Table of volume per atom, formation energy and density for crystals of the Cu3Au type that contain indium

The table below lists volume per atom, formation energy and density for 10 crystals of the Cu3Au type that contain indium. These are calculated values, obtained with PET-MAD-S 1.6 using UPET. The mean atomic mass is listed for reference. It is fixed by the formula rather than computed.

```
crystal,volume per atom (Å³),mean atomic mass (u),formation energy (eV/atom),density (g/cm³)
LaIn3,26.59,120.84,-0.60,7.546
InAg3,18.44,109.61,-0.03,9.870
In3Cu,21.40,102.00,0.18,7.916
InAu3,18.56,176.43,-0.10,15.783
NaIn3,25.12,91.86,-0.17,6.074
ScIn3,22.57,97.35,-0.40,7.163
LuIn3,23.45,129.86,-0.42,9.197
MgIn3,24.07,92.19,-0.07,6.360
YIn3,24.54,108.34,-0.54,7.332
Sc3In,23.23,62.42,-0.34,4.463
```

The formation energy and the volume per atom broadly run in opposite directions here. A higher formation energy usually means a smaller volume per atom, though not in every case. The trend does not hold everywhere. NaIn3 has a higher formation energy than LuIn3 (-0.17 eV/atom vs. -0.42 eV/atom), and still its volume per atom (25.12 Å³) is larger than that of LuIn3 (23.45 Å³).